Each row is one of 9 crystals of two elements, and the columns give the basal-plane product of resistivity and mean free path, basal-plane Drude plasma energy and density of states near the Fermi level. The numbers are calculated, using PBE as implemented in VASP 6.6.1.

```
crystal  structure  basal-plane product of resistivity and mean free path (×10⁻¹⁶ Ω m²)  basal-plane Drude plasma energy (eV)  DOS within 0.2 eV of the Fermi level (states/eV per atom)
TiN      rock salt                                                                6.038                                  7.67                                                        0.4
MnPd     NiAs type                                                                9.959                                  5.59                                                        0.7
RhMo          R-3m                                                                4.494                                  8.63                                                        0.9
Co3Ir        P-6m2                                                                6.468                                  6.10                                                        1.2
Co2Pd       I4/mmm                                                                6.053                                  6.60                                                        0.9
SrGa4       I4/mmm                                                               19.499                                  5.08                                                        0.3
YGa2        P6/mmm                                                               13.696                                  5.05                                                        0.4
Hf2Zn       I4/mmm                                                               10.561                                  4.62                                                        0.7
WSi2        I4/mmm                                                               54.385                                  2.57                                                        0.1
```

Of all the crystals here, Co3Ir has the highest density of states near the Fermi level, at 1.2 states/eV per atom, and WSi2 has the lowest, at 0.1 states/eV per atom. The density of states near the Fermi level and the basal-plane product of resistivity and mean free path mostly pull in opposite directions here. Where the density of states near the Fermi level is higher, the basal-plane product of resistivity and mean free path is usually smaller. MnPd and TiN go against the trend. MnPd has the higher density of states near the Fermi level of the two (0.7 states/eV per atom versus 0.4 states/eV per atom), but its basal-plane product of resistivity and mean free path of 9.959 ×10⁻¹⁶ Ω m² is larger than the 6.038 ×10⁻¹⁶ Ω m² we get for TiN.